For 7 crystals with the wurtzite structure, the table gives the minimum optical phonon frequency and lattice parameter a as calculated with HSE06 in the unnamed code. The mean atomic mass is not a calculated result. It follows from the formula.

| crystal | min. optical phonon at Γ (cm⁻¹) | a (Å) | mean atomic mass (u) |
|---|---|---|---|
| CdTe | 30 | 4.6370 | 120.00 |
| InP | 56 | 4.1669 | 72.90 |
| CdO | 63 | 3.6340 | 64.20 |
| ZnO | 99 | 3.2500 | 40.69 |
| MnO | 104 | 3.4343 | 35.47 |
| BP | 223 | 3.1829 | 20.89 |
| BN | 488 | 2.5348 | 12.41 |

The highest minimum optical phonon frequency belongs to BN (488 cm⁻¹), the lowest minimum optical phonon frequency to CdTe (30 cm⁻¹). The sequence of the crystals by the minimum optical phonon frequency is that by the mean atomic mass, read backwards.